# Summary of change in volume per atom and distance to the site's neighbours in point defects in crystals that contain nitrogen

Below are 12 point defects in crystals that contain nitrogen with their change in volume per atom and distance to the site's neighbours, all computed at the PBEsol level using the unnamed plane-wave code.

```
crystal,crystal structure,defect,change in volume (%),mean distance to neighbours (Å)
Ge3N4,I-43d,6.25% C,1.05,1.902
MgGeN2,Pna2_1,"S-doped, cell of 32 atoms",5.33,2.359
TiNbCN,R3m,7.69% Cl,2.06,2.451
In5As3N2,R3m,"Fe-doped, cell of 30 atoms",-2.15,2.153
Ti2CrN3,Immm,10% Bi,5.35,2.284
ScN,zinc blende,"Pb-doped, cell of 32 atoms",2.04,2.340
TiVMo2N4,P-3m1,25% O,1.20,2.192
TaN,WC type,"12.5% Hf, −2.4% biaxial strain in the (0001) plane",0.28,2.227
Ga6PN5,Cm,"C-doped, cell of 24 atoms",0.10,1.957
W6MoN7,P-6m2,14.3% Cl,8.99,2.677
V3GeN,Cmcm,"C-doped, cell of 30 atoms",0.24,1.997
Si3N4,P6_3/m,"O-doped, cell of 28 atoms",0.96,1.812
```

The largest change in volume per atom in the table belongs to W6MoN7 with 14.3% Cl (8.99 %), the smallest to Fe-doped In5As3N2 (-2.15 %). Looking across the table, change in volume per atom and distance to the site's neighbours mostly move together, a larger change in volume per atom usually meaning a larger distance to the site's neighbours. Compare O-doped Si3N4 and Fe-doped In5As3N2: O-doped Si3N4 has the larger change in volume per atom, 0.96 % against -2.15 %, yet its distance to the site's neighbours of 1.812 Å is smaller than the 2.153 Å found for Fe-doped In5As3N2.